Table of volume per atom and refractive index for crystals that contain gallium

Below you'll find 11 crystals that contain gallium with their volume per atom and refractive index. These are calculated values. The method was r2SCAN, run in the unnamed plane-wave code. The mean atomic mass is simply taken from the composition.

```
crystal,structure,volume per atom (Å³),mean atomic mass (u),long-wavelength refractive index
ScZnGaO4,R3m,11.261,35,2.0
GaN,wurtzite,11.371,42,2.3
LiGaO2,R3m,10.752,27,1.8
MgGa2O4,R3m,10.240,33,1.9
GaP,wurtzite,20.253,50,3.0
MgAlGaO4,Cm,9.789,26,1.8
Li3Al2GaO6,Cm,10.241,20,1.7
Mg2Al3GaO8,Cm,9.607,23,1.8
Li3AlGa2O6,Cm,10.488,24,1.8
Ga4AsP3,R3m,20.851,56,3.1
ZnAlGaO4,R3m,10.273,32,1.9
```

The highest refractive index belongs to Ga4AsP3, with 3.1. The lowest belongs to Li3Al2GaO6, with 1.7. Crystals with a higher refractive index mostly have a higher mean atomic mass as well. It is a tendency, not a strict rule. The mean refractive index is 1.8 for the 8 crystals that contain oxygen. It is 2.8 for all others.

Calculations like these do not show whether all of these crystals can be made. Some of them exist only on paper.